## Films that contain sulfur and their surface energy, mean nearest-neighbour distance and ionisation energy

The table below holds 9 films that contain sulfur. Its columns give the surface energy, mean nearest-neighbour distance and ionisation energy. The values come from calculations with LDA in SIESTA 5.4.2.

<table>
<tr><th>crystal</th><th>crystal structure</th><th>film</th><th>surface energy (J/m²)</th><th>mean nearest-neighbour distance (Å)</th><th>ionisation energy (eV)</th></tr>
<tr><td>PbS(001)</td><td>rock salt</td><td>11.8 Å</td><td>0.4</td><td>2.7604</td><td>4.6</td></tr>
<tr><td>CdHgSeS(11-20)</td><td>P3m1</td><td>8.5 Å</td><td>0.4</td><td>2.5067</td><td>5.9</td></tr>
<tr><td>CdHgS2(11-20)</td><td>R3m</td><td>4.1 Å</td><td>0.5</td><td>2.4392</td><td>5.7</td></tr>
<tr><td>Ge2TeS(11-20)</td><td>R3m</td><td>10.0 Å</td><td>0.5</td><td>2.5256</td><td>4.9</td></tr>
<tr><td>Al2S3(10-10)</td><td>R-3c</td><td>3.5 Å</td><td>0.5</td><td>2.2810</td><td>6.2</td></tr>
<tr><td>CaSO4(001)</td><td>Cmcm</td><td>10.5 Å</td><td>0.6</td><td>1.6206</td><td>7.2</td></tr>
<tr><td>SnS(010)</td><td>Pnma</td><td>8.0 Å</td><td>0.6</td><td>2.5854</td><td>5.2</td></tr>
<tr><td>CdS(110)</td><td>zinc blende</td><td>6.2 Å</td><td>0.6</td><td>2.4594</td><td>5.9</td></tr>
<tr><td>Li2S(11-20)</td><td>P6_3/mmc</td><td>5.8 Å</td><td>0.7</td><td>2.2994</td><td>5.1</td></tr>
</table>

The ionisation energy and the mean nearest-neighbour distance tend to move in opposite directions. A higher ionisation energy mostly comes with a smaller mean nearest-neighbour distance. Compare CdHgSeS(11-20) with Li2S(11-20). The ionisation energy of CdHgSeS(11-20) is higher, 5.9 eV against 5.1 eV. But the mean nearest-neighbour distance of CdHgSeS(11-20) is larger, 2.5067 Å against 2.2994 Å. Of all crystals in the table, CaSO4(001) has the highest ionisation energy, at 7.2 eV. The lowest ionisation energy belongs to PbS(001), at 4.6 eV.